The table below lists the maximum atomic spin moment and density of states near the Fermi level of 13 films that contain iron. All values were calculated with PBE in VASP.

| crystal | crystal structure | film | max. spin moment of an atom (μB) | DOS within 0.2 eV of the Fermi level (states/eV per atom) |
|---|---|---|---|---|
| Nb3Fe2(110) | – | 12 Å, Fe at the surface | 2.5 | 1.43 |
| Fe4Co(001) | I4/mmm | 7.1 Å | 2.9 | 1.20 |
| FeNi2Ru(101) | – | 8 Å, Ru at the surface | 2.7 | 1.15 |
| FePd(11-20) | WC type | 4.1 Å | 3.1 | 1.13 |
| FeCoNi2(110) | Pmm2 | 8.1 Å | 2.9 | 1.10 |
| FeCo(11-20) | R-3m | 3.8 Å | 2.9 | 1.09 |
| Mn2FeGe(100) | Ama2 | 4.2 Å | 3.2 | 1.03 |
| FePd3(110) | Pmmm | 6.7 Å | 3.3 | 1.01 |
| Fe2PdPt(110) | P4/mmm | 5.8 Å | 3.2 | 0.92 |
| Fe3C(100) | – | 8 Å, Fe at the surface | 2.7 | 0.92 |
| Fe3Sb4As2(010) | – | 10 Å, As at the surface | 1.9 | 0.79 |
| MnFeNi2(110) | Pmmm | 8.3 Å | 3.7 | 0.73 |
| Ti2FeS4(001) | C2/m | 15.8 Å | 2.7 | 0.65 |

Of the crystals in the table, Nb3Fe2(110) has the highest density of states near the Fermi level, at 1.43 states/eV per atom, and Ti2FeS4(001) has the lowest, at 0.65 states/eV per atom. The density of states near the Fermi level does not follow the maximum atomic spin moment in any clear way across this set.